### Calculated surface energy and mean nearest-neighbour distance for films that contain gallium

Using UPET with PET-OMAD-S, the surface energy and mean nearest-neighbour distance of 6 films that contain gallium were calculated, and they are listed in the following table.

```
crystal	crystal structure	film	surface energy (J/m²)	mean nearest-neighbour distance (Å)
AlGa2InS6(010)	Cm	3.7 Å	0.424	2.24
GaP(10-10)	wurtzite	10.1 Å	0.756	2.31
Ga2InAs3(110)	Cmc2_1	4.0 Å	0.483	2.44
Ga3In2As5(11-20)	R3m	4.1 Å	0.486	2.45
Ga3Pt2(0001)	P-3m1	21.0 Å	1.125	2.54
Ti2AlGa(110)	Pmmm	6.9 Å	1.729	2.71
```

Ti2AlGa(110) has the highest surface energy in the table, 1.729 J/m², and AlGa2InS6(010) has the lowest, 0.424 J/m². Crystals with a larger mean nearest-neighbour distance mostly have a higher surface energy as well.

Ga2InAs3(110) goes against this tendency: its mean nearest-neighbour distance is larger than that of GaP(10-10) (2.44 Å against 2.31 Å), yet its surface energy is lower (0.483 J/m² against 0.756 J/m²). The 3 crystals that contain indium have a mean surface energy of 0.464 J/m², while the others have one of 1.203 J/m².